### Crystals of space group Pm-3m: mean nearest-neighbour distance and density

The table below lists the mean nearest-neighbour distance and density of 7 crystals of space group Pm-3m, calculated with PBE+D3(BJ) in Quantum ESPRESSO 7.5. Whereas the other quantities were calculated, the mean atomic mass is fixed by the chemical formula.

```
crystal   mean nearest-neighbour distance (Å)  mean atomic mass (u)  density (g/cm³)
Mg4SO3                                  2.263                  22.2             3.17
Mg3ZnO4                                 2.117                  25.3             4.42
LaB6                                    1.843                  29.1             4.83
Ca3CdF8                                 2.366                  32.1             3.91
Mg3ZnS4                                 2.563                  33.3             3.29
Mg3ZnSe4                                2.696                  56.8             4.81
Ca3SbAs                                 2.930                  63.4             3.32
```

As a general tendency, rather than a rule, the crystals with a larger mean nearest-neighbour distance are also those with a higher mean atomic mass. The tendency does not hold for Mg4SO3 and LaB6. The mean nearest-neighbour distance is 2.263 Å for Mg4SO3 and 1.843 Å for LaB6, but the mean atomic mass of Mg4SO3, 22.2 u, is lower than the 29.1 u of LaB6. Among these crystals, the mean nearest-neighbour distance is largest for Ca3SbAs (2.930 Å) and smallest for LaB6 (1.843 Å).